Here we collect calculated values of the surface energy and work function for 8 films with (11-20) faces that contain silicon. Every value comes from PBE calculations run in GPAW 26.7.0.

```
crystal         crystal structure   film  surface energy (J/m²)  work function (eV)
Ti4PdSi(11-20)              P-6m2  6.7 Å                  1.873                 4.1
ZrNbSi2(11-20)               R-3m  3.7 Å                  1.774                 4.1
TaNbSi(11-20)                P3m1  8.4 Å                  2.076                 4.2
SnGeSiC(11-20)                R3m  9.4 Å                  1.031                 4.5
SiGePbC(11-20)                R3m  5.8 Å                  0.903                 4.5
SiGeC(11-20)                 P3m1  5.0 Å                  0.809                 4.6
Pt2Si3(11-20)            P6_3/mmc  5.9 Å                  1.178                 4.9
SiC(11-20)                   P3m1  7.7 Å                  2.560                 4.9
```

Knowing the surface energy of a crystal here tells us little about its work function.